Crystals that contain vanadium: computed maximum atomic spin moment and mean nearest-neighbour distance

Using VASP at the PBEsol level, we obtain the maximum atomic spin moment and mean nearest-neighbour distance of 16 crystals that contain vanadium, listed in the table. We compute the mean atomic mass from the formula rather than from the simulations.

| crystal | structure | max. spin moment of an atom (μB) | mean atomic mass (u) | mean nearest-neighbour distance (Å) |
|---|---|---|---|---|
| VMnB4 | Pmmm | 1.700 | 24.9 | 1.8906 |
| V3AlO6 | Pm | 2.054 | 27.6 | 1.9127 |
| NbVO4 | P-4m2 | 1.701 | 34.6 | 1.9626 |
| NbV2SnO8 | Immm | 1.368 | 36.8 | 1.9649 |
| Hf2TiVO8 | P-4m2 | 1.033 | 48.6 | 1.9760 |
| Li3NbV3O8 | C2/m | 1.514 | 26.3 | 2.0355 |
| CeVO3 | cubic perovskite | 0.983 | 47.8 | 2.0636 |
| BaEuV2O6 | P4/mmm | 6.418 | 48.7 | 2.0824 |
| VFe7B4 | Cmm2 | 1.695 | 40.4 | 2.1156 |
| Zr3VO8 | Pm-3m | 1.064 | 37.7 | 2.1282 |
| Zr2HfVN4 | Pmm2 | 1.061 | 58.5 | 2.1829 |
| V3Al | Pm-3n | 0.163 | 45.0 | 2.4467 |
| Ti4V4Mn4FeCo3 | I4mm | 0.537 | 53.0 | 2.4733 |
| ZrHfVS6 | P3m1 | 1.555 | 57.0 | 2.5359 |
| TiVCo4Sn2 | P4/nmm | 1.027 | 71.5 | 2.5798 |
| Hf2VNi | P4/mmm | 0.189 | 116.7 | 2.7493 |

Sorting by mean nearest-neighbour distance, we find that the mean atomic mass mostly rises along with it. Zr3VO8 departs from this tendency. Its mean nearest-neighbour distance is larger than that of Hf2TiVO8 (2.1282 Å against 1.9760 Å), but its mean atomic mass is lower (37.7 u against 48.6 u).